### Single layers, maximum atomic spin moment and work function

Listed below are maximum atomic spin moment and work function of 14 single layers. All values were calculated with PBE+D3(BJ) using GPAW.

| crystal | max. spin moment of an atom (μB) | work function (eV) |
|---|---|---|
| VCrS4 | 1.85 | 5.530 |
| VSn2S6 | 0.98 | 6.003 |
| TaVTe4 | 1.31 | 4.472 |
| CaCuCl4 | 0.53 | 6.771 |
| VOF | 1.83 | 5.450 |
| HfVSe4 | 1.21 | 5.354 |
| VMn3O8 | 2.86 | 6.539 |
| CrCo3O8 | 1.32 | 7.484 |
| V2CO2 | 0.53 | 5.341 |
| CrWGe2Te6 | 2.77 | 4.524 |
| VSnSe3S | 0.92 | 5.441 |
| TiPS3 | 0.50 | 4.237 |
| VSn2Se4S2 | 1.16 | 5.699 |
| Hf2VS6 | 0.98 | 5.914 |

At the ends of the work function range stand TiPS3, with 4.237 eV, and CrCo3O8, with 7.484 eV. Across these crystals, work function and maximum atomic spin moment appear unrelated.

With work function 4.472 eV for TaVTe4 and 4.524 eV for CrWGe2Te6, the two are close, yet their maximum atomic spin moments differ clearly: 1.31 μB against 2.77 μB. Mean work function: 6.204 eV for the 4 crystals that contain oxygen, 5.394 eV for the others.